Computed density and volume per atom for a set of crystals of space group C2/m that contain carbon

The table below lists the density and volume per atom of 11 crystals of space group C2/m that contain carbon, as calculated with r2SCAN in the unnamed plane-wave code.

| crystal | density (g/cm³) | volume per atom (Å³) |
|---|---|---|
| TaNb3V2C6 | 8.34 | 10.518 |
| LaCO | 5.34 | 17.298 |
| Hf6C5N | 12.83 | 12.352 |
| Si2C | 3.23 | 11.689 |
| HfTi5W2C8 | 8.74 | 10.463 |
| Ti5WC6 | 6.77 | 10.129 |
| Ti3CN2 | 5.25 | 9.679 |
| ZrHfCN | 9.97 | 12.309 |
| Si5C | 2.47 | 17.058 |
| Zr6C5N | 6.66 | 12.909 |
| Ni2BC | 7.19 | 8.100 |

The values for volume per atom and density appear unrelated in this table. To convert between these quantities, the workflow uses the relation that density equals the mean atomic mass divided by the volume per atom, where a mass in u and a volume in Å³ give g/cm³ after multiplication by 1.6605.